Calculated band gaps of crystals that contain scandium

The table lists the band gaps of 11 crystals that contain scandium, calculated with HSEsol in the unnamed plane-wave code. Structural relaxation had been carried out beforehand with PBE. The mean atomic mass is not a calculated result. It follows from the formula.

```
crystal              band gap (eV)  mean atomic mass (u)
Sc2Ni2N3Cl3 (P-6m2)          0.000                 35.57
Sc2Mn2N3Cl3 (P-6m2)          0.000                 34.82
Sc3Ga2InN6 (C2/m)            1.019                 39.43
ScAlN2 (R-3m)                1.540                 24.99
Sc3InN4 (I4/mmm)             1.580                 38.21
ScAlIn4N6 (Cm)               1.617                 51.27
ScAlIn2N4 (P2/m)             1.819                 44.70
YSc2Ga2N5 (R3m)              1.861                 38.83
Sc2InN3 (P-3m1)              2.067                 41.13
ScGaInN3 (C2/c)              2.585                 45.25
CsScMo2O8 (P-3m1)            5.076                 41.48
```

The band gap and the mean atomic mass tend to rise together. The tendency does not hold for Sc2InN3 and ScAlIn4N6. Although Sc2InN3 has the larger band gap of the two (2.067 eV, 1.617 eV), its mean atomic mass of 41.13 u is lower than the 51.27 u of ScAlIn4N6.

Whether each of these crystals can be made is not something such calculations reveal, and some are known only on paper.